**Table of band gaps for crystals that contain carbon**

This table reports the band gaps of 7 crystals that contain carbon, calculated with B3LYP using the unnamed plane-wave code. Prior to computing the properties, each structure was relaxed with PBE. Mean atomic masses were obtained from the formulas and are not outputs of the calculations.

\begin{tabular}{lrr}
\hline
crystal & mean atomic mass (u) & band gap (eV) \\
\hline
CO2 (P4\_12\_12) & 14.67 & 9.159 \\
FeCuC2O6 (R-3) & 23.94 & 0.889 \\
Si6GeC7 (R3m) & 23.23 & 3.251 \\
SiC (zinc blende) & 20.05 & 2.995 \\
HfSi6C7 (R3m) & 30.79 & 2.163 \\
NiCO3 (R-3c) & 23.74 & 5.270 \\
ZrSi6C7 (R3m) & 24.56 & 1.990 \\
\hline
\end{tabular}

- Among these crystals, CO2 has the largest band gap, 9.159 eV, and FeCuC2O6 the smallest band gap, 0.889 eV.
- There is a general tendency for the band gap to be smaller where the mean atomic mass is higher.
- This does not hold for HfSi6C7 compared with FeCuC2O6. With a higher mean atomic mass, 30.79 u versus 23.94 u, HfSi6C7 nonetheless has a larger band gap, 2.163 eV versus 0.889 eV.
- On average, crystals that contain oxygen (3 of them) show a band gap of 5.106 eV, and the others one of 2.600 eV.